Below you will find 20 crystals that contain germanium, together with their minimum direct gaps. These numbers were calculated using GPAW and HSE06@PBE. The crystal structures used here had already been relaxed with PBE+D3(BJ), which is a different method. The mean atomic mass in the table is not a result of the calculations. It follows directly from the chemical formula.

```
crystal      structure  mean atomic mass (u)  minimum direct gap (eV)
Si3Ge3As2P4         Cm                    48                    0.997
ZrGe2SnO8         Pmm2                    40                    2.268
GeSnS4            P2/m                    53                    1.762
GeSnSe3S            Cm                    77                    0.960
ZnGeBr6             R3                    77                    2.432
MgGeO3            P4mm                    29                    4.043
Zn2GeP2Cl2          C2                    48                    0.939
CdGeI4              Pm                   115                    2.951
SiGe5P6             Cm                    48                    0.903
SiGe2P3             Cm                    44                    0.847
Ga4GeSe8          C2/m                    76                    0.781
Ga4GeS8           C2/m                    47                    1.544
Si4GeC7            P-6                    22                    0.802
GeSiC2           P-6m2                    31                    2.308
GeO2             P-3m1                    35                    4.804
ZrSiGe2O8         Pmm2                    33                    4.169
CdGeCl6             R3                    50                    3.809
GeAsSe            Pnna                    76                    2.013
Zr2SiGeO8         Pmm2                    34                    3.114
SiGe5AsP5           Cm                    52                    0.809
```

Sorting the table by mean atomic mass does not put the minimum direct gap into any recognisable order. Splitting the table in two is useful here: the 5 crystals that contain oxygen average 3.680 eV in minimum direct gap, and the others average 1.590 eV. These results do not show whether each crystal can be made in practice, and some of them are known only on paper.